Band gap, density and effective electron mass for a set of crystals of space group P1

The band gap, density and effective electron mass of 11 crystals of space group P1 were computed with VASP, using PBE, and are shown in the following table.

```
crystal,band gap (eV),density (g/cm³),electron mass (mₑ)
CsSrCl3,4.98,2.9,0.43
CsSrBr3,4.17,3.5,0.37
Na2Li2B2O5,4.07,2.3,0.59
KNa7B4O10,3.65,2.5,0.52
CsSrI3,3.65,3.6,0.34
Si2GeSn3O12,2.47,3.9,0.49
Sc2AlIn3N6,1.67,5.2,0.30
Mg3Zn3Hg2Se4S4,1.10,4.7,0.13
TeSe8,0.85,4.7,0.22
CaZnCd2O4,0.74,5.1,0.18
AlGa2In3AsP5,0.71,4.3,0.08
```

In most cases, the crystals with a larger effective electron mass are also those with a larger band gap. Compare KNa7B4O10 with CsSrBr3. The effective electron mass of KNa7B4O10 is larger (0.52 mₑ against 0.37 mₑ), while its band gap is smaller (3.65 eV against 4.17 eV), contrary to the tendency. The effective electron mass falls throughout the series CsSrCl3 0.43 mₑ, CsSrBr3 0.37 mₑ, CsSrI3 0.34 mₑ, in which one element is taken from one row further down the same group each time.

Volumes from PBE are usually a little larger than measured ones, which makes the densities slightly too low. Calculations of this kind do not show whether all of these crystals can be made, and some of them exist only on paper.